This table holds calculated values for 10 crystals that contain zirconium. It gives their volume per atom, density of states near the Fermi level and density. PBE in CP2K 2026.2 was used. The mean atomic mass comes from the formula, not from the calculations.

```
crystal       structure  mean atomic mass (u)  volume per atom (Å³)  DOS within 0.2 eV of the Fermi level (states/eV per atom)  density (g/cm³)
Zr4Hf3Pb           Pmm2                   138                23.450                                                        1.0             9.80
ZrMoSe5            I4mm                    83                41.806                                                        0.6             3.30
K2ZrWO6          P4/mmm                    45                13.523                                                        0.1             5.52
ScZrPd4           F-43m                    94                17.662                                                        0.9             8.80
ZrMo          CsCl type                    94                18.607                                                        1.7             8.35
ZrTiSi2Ge2           C2                    57                16.510                                                        0.4             5.71
ZrZn3        Cu3Au type                    72                16.907                                                        0.7             7.06
ZrHf3C2N2          C2/m                    85                12.225                                                        0.2            11.52
Zr3NiSi4             Pm                    56                16.861                                                        0.5             5.47
ZrN         zinc blende                    53                15.321                                                        0.4             5.70
```

Crystals with a larger volume per atom mostly have a higher density of states near the Fermi level. The tendency does not hold for ZrMoSe5 and ScZrPd4. The volume per atom of ZrMoSe5 is larger (41.806 Å³, against 17.662 Å³ for ScZrPd4). Its density of states near the Fermi level is lower (0.6 states/eV per atom, against 0.9 states/eV per atom). The largest value of the volume per atom is 41.806 Å³, for ZrMoSe5. The smallest is 12.225 Å³, for ZrHf3C2N2.